## Table of heat capacity at 300 K, formation energy and transverse speed of sound for crystals of space group Im-3m

The table below lists heat capacity at 300 K, formation energy and transverse speed of sound for 13 crystals of space group Im-3m, calculated with PET-OMAD-S in UPET.

| crystal | isobaric heat capacity at 300 K (J/(K·mol of atoms)) | formation energy (eV/atom) | transverse speed of sound (km/s) |
|---|---|---|---|
| Ti3Ru4Si | 22.70 | −0.820 | 3.824 |
| Ti4Be3Ru | 21.10 | −0.246 | 3.450 |
| Al4Rh3Ir | 22.66 | −1.057 | 3.284 |
| ScTi3Ru4 | 23.14 | −0.700 | 3.255 |
| Al4RhIr3 | 22.64 | −0.969 | 2.999 |
| ScZr3Ru4 | 23.61 | −0.660 | 2.970 |
| Sc3ZrRu4 | 23.65 | −0.577 | 2.693 |
| Sc4Ag3Rh | 24.62 | −0.446 | 2.351 |
| Sc4AgRh3 | 24.06 | −0.798 | 2.331 |
| Nb7Au | 24.23 | −0.040 | 2.243 |
| Li3ScPd4 | 22.84 | −0.556 | 2.129 |
| LiSc3Pd4 | 24.09 | −0.791 | 2.000 |
| Mg4AgAu3 | 24.65 | −0.511 | 1.813 |

In most pairs of crystals, the one with the higher transverse speed of sound has the lower heat capacity at 300 K. Compare Sc3ZrRu4 and Li3ScPd4: Sc3ZrRu4 has the higher transverse speed of sound (2.693 km/s, 2.129 km/s), yet its heat capacity at 300 K of 23.65 J/(K·mol of atoms) is higher than that of Li3ScPd4, 22.84 J/(K·mol of atoms). Another exception: Ti3Ru4Si has a higher transverse speed of sound than Al4RhIr3 (3.824 km/s versus 2.999 km/s), while its heat capacity at 300 K is higher (22.70 J/(K·mol of atoms) versus 22.64 J/(K·mol of atoms)).